Computed elastic constant C44, formation energy and longitudinal speed of sound of crystals of two elements

Below are 9 crystals of two elements with their elastic constant C44, formation energy and longitudinal speed of sound. Each value was calculated in SIESTA 5.4.2 with AM05.

\begin{tabular}{lrrrr}
\hline
crystal & structure & C44 (GPa) & formation energy (eV/atom) & longitudinal speed of sound (km/s) \\
\hline
ZrN & rock salt & 126 & -2.086 & 8.136 \\
ZrO2 & P4\_2/nmc & 37 & -3.496 & 7.080 \\
La2O3 & P-3m1 & 69 & -3.450 & 5.278 \\
Ni3Au & Cu3Au type & 122 & 0.144 & 4.885 \\
NiCu2 & fluorite & 16 & 0.638 & 4.706 \\
CdS & wurtzite & 14 & -0.598 & 4.079 \\
HgS & zinc blende & 29 & -0.283 & 3.563 \\
CdTe & wurtzite & 10 & -0.355 & 3.055 \\
NaIn3 & Cu3Au type & 14 & -0.092 & 2.822 \\
\hline
\end{tabular}

Sorting by elastic constant C44 roughly sorts by longitudinal speed of sound too. Crystals with a higher elastic constant C44 mostly have a higher longitudinal speed of sound. The trend does not hold for Ni3Au and ZrO2. Elastic constant C44: 122 GPa for Ni3Au, 37 GPa for ZrO2. Longitudinal speed of sound: 4.885 km/s for Ni3Au, 7.080 km/s for ZrO2. So Ni3Au has the higher elastic constant C44, but its longitudinal speed of sound is lower. The elastic constant C44 is highest for ZrN and lowest for CdTe. The values are 126 GPa and 10 GPa.